The mean nearest-neighbour distance and effective hole mass of 14 crystals that contain bromine were determined by LDA calculations in the unnamed code and are presented below.

```
crystal        structure  mean nearest-neighbour distance (Å)  hole mass (mₑ)
CsPbBr2Cl         P4/mmm                                 3.06            0.12
Cs2Pb2I2BrCl3       Pmmm                                 3.08            0.12
CsPbBrCl2         P4/mmm                                 3.02            0.13
Cs2Pb2IBr2Cl3       Pmm2                                 3.00            0.20
Cs2CdPbBr6          Pmm2                                 2.94            0.21
Cs2ZnPbBr6          Pmm2                                 2.81            0.24
Cs2MgPbBr6          Pmm2                                 2.88            0.26
Cs2TiI2BrCl3          Cm                                 2.72            0.50
Cs2TiI4BrCl           Cm                                 2.84            0.52
La2I3Br3            Amm2                                 3.07            0.67
Cs2TiIBrCl4         I4mm                                 2.66            0.75
Cs2TiBrCl5          I4mm                                 2.60            0.99
Rb2TeBr3Cl3         Fmm2                                 2.81            1.12
Rb2TeBrCl5          I4mm                                 2.76            1.31
```

A larger mean nearest-neighbour distance is, for the most part, accompanied by a smaller effective hole mass. One departure from the trend concerns La2I3Br3 and Cs2CdPbBr6: the mean nearest-neighbour distance of La2I3Br3 is larger (3.07 Å versus 2.94 Å), yet its effective hole mass (0.67 mₑ) is larger than that of Cs2CdPbBr6 (0.21 mₑ). A comparable exception arises for Rb2TeBr3Cl3 and Cs2TiI2BrCl3. The larger mean nearest-neighbour distance belongs to Rb2TeBr3Cl3 (2.81 Å, compared with 2.72 Å for Cs2TiI2BrCl3), but the effective hole mass of Rb2TeBr3Cl3, 1.12 mₑ, is larger than that of Cs2TiI2BrCl3, 0.50 mₑ. A similar mean nearest-neighbour distance does not imply a similar effective hole mass, as the case of Cs2Pb2I2BrCl3 (3.08 Å, 0.12 mₑ) and La2I3Br3 (3.07 Å, 0.67 mₑ) shows. For the 11 entries that contain caesium, the mean effective hole mass amounts to 0.37 mₑ, as against 1.03 mₑ for the rest.